Calculated density and mean nearest-neighbour distance of crystals that contain sulfur

For 13 crystals that contain sulfur, the density and mean nearest-neighbour distance were calculated with r2SCAN+D3(BJ) in VASP. The values are collected in the following table.

```
crystal	structure	density (g/cm³)	mean nearest-neighbour distance (Å)
As2S3	P2_1/c	3.48	2.27
Sr4SeS3	Pm-3m	3.90	3.04
Zr2CS2	I4/mmm	4.14	2.40
ZrMo3S8	P-6m2	4.66	2.44
Sc2Te2S	Cm	4.68	2.71
GaIn3Se2S2	Pm	4.95	2.49
Ga2In2Te2SeS	Cm	5.22	2.53
Te2S	Fmmm	5.45	2.74
TaReSn2S8	Pmm2	5.70	2.46
VW2MoS8	Pmm2	6.03	2.38
PtWS4	P-6m2	7.52	2.42
W4Se5S3	Pm	8.68	2.46
Au8TeSe4S3	P3m1	9.18	2.46
```

Knowing the density of a crystal in this table gives no clear indication of its mean nearest-neighbour distance. A mean density of 7.41 g/cm³ is found for the 3 crystals that contain tungsten, compared with 5.14 g/cm³ for the rest. With 9.18 g/cm³, the density of Au8TeSe4S3 is the highest in the table. That of As2S3, 3.48 g/cm³, is the lowest.